### Crystals of space group P3m1: mean nearest-neighbour distance and density of states near the Fermi level

The table below lists the mean nearest-neighbour distance and density of states near the Fermi level of 17 crystals of space group P3m1, all calculated with PBEsol in VASP.

```
crystal	mean nearest-neighbour distance (Å)	DOS within 0.2 eV of the Fermi level (states/eV per atom)
InAg2Au2	2.8757	0.29
ZrTiRuN3	2.1444	0.39
Nb2Mo2CN3	2.1700	0.40
Ni2PCl	2.1463	0.92
Al6CoRu3	2.4715	0.50
Ti2TaCu3	2.6493	1.06
Ga2AsN	2.0902	0.14
MgCu2SeS2	2.2811	0.71
TaNb2CN2	2.2135	0.40
InNi3AgBi	2.6038	0.45
InAgAuPd3	2.7333	0.36
Ge2SnPb2C	2.5240	0.38
V4MoAs4C	2.3849	0.48
AgHgBrCl	2.6373	0.88
In2BAs3	2.3591	0.07
Si4Ge3Sn	2.4163	0.09
InCo3CuAg	2.5173	1.44
```

The highest density of states near the Fermi level in the table belongs to InCo3CuAg (1.44 states/eV per atom), the lowest to In2BAs3 (0.07 states/eV per atom). Knowing the mean nearest-neighbour distance of a crystal in this table tells us little about its density of states near the Fermi level. Although the mean nearest-neighbour distance is almost equal for Ge2SnPb2C (2.5240 Å) and InCo3CuAg (2.5173 Å), the density of states near the Fermi level differs markedly, 0.38 states/eV per atom against 1.44 states/eV per atom. The 3 crystals that contain copper have a mean density of states near the Fermi level of 1.07 states/eV per atom, compared with 0.41 states/eV per atom for the rest.